# A table of minimum optical phonon frequency, maximum zone-centre phonon frequency without LO shift and mean nearest-neighbour distance for crystals that contain niobium

We begin with a table of 11 crystals that contain niobium and their minimum optical phonon frequency, maximum zone-centre phonon frequency without LO shift and mean nearest-neighbour distance. The values come from calculations with SevenNet-l3i5, carried out in SevenNet.

| crystal | structure | min. optical phonon at Γ (cm⁻¹) | max. phonon at Γ, no LO shift (cm⁻¹) | mean nearest-neighbour distance (Å) |
|---|---|---|---|---|
| TaNbMo2 | P2/m | 109 | 222.5 | 2.77 |
| Zr2HfNbSe8 | Pmm2 | -31 | 234.8 | 2.68 |
| NbAl4Mo | F222 | -34 | 344.0 | 2.69 |
| K2Nb2Se3O3 | R3m | -52 | 411.8 | 2.46 |
| Li3NbTe3S | R3m | 34 | 444.0 | 2.47 |
| Ta3NbC4 | Pm-3m | 103 | 530.1 | 2.24 |
| Ti2NbN3 | Immm | 116 | 542.1 | 2.13 |
| NbCr2MoN2 | P4mm | 49 | 601.3 | 2.11 |
| NbMoCN | R3m | -119 | 644.9 | 2.16 |
| TaNbC2 | Pmma | 127 | 736.7 | 2.25 |
| NbWO5 | I4mm | -210 | 799.6 | 1.92 |

If we compare the mean nearest-neighbour distance with the maximum zone-centre phonon frequency without LO shift, we see a general tendency for a larger mean nearest-neighbour distance to come with a lower maximum zone-centre phonon frequency without LO shift. We should not read too much into this tendency. For TaNbC2 the mean nearest-neighbour distance is 2.25 Å and for Ti2NbN3 it is 2.13 Å, so TaNbC2 has the larger mean nearest-neighbour distance. Its maximum zone-centre phonon frequency without LO shift, however, is higher, at 736.7 cm⁻¹ against 542.1 cm⁻¹. The mean nearest-neighbour distance ranges from 1.92 Å for NbWO5 to 2.77 Å for TaNbMo2.

The table gives the phonon frequencies of the structure. Negative values here are imaginary frequencies, which indicate that the structure is not stable in this arrangement.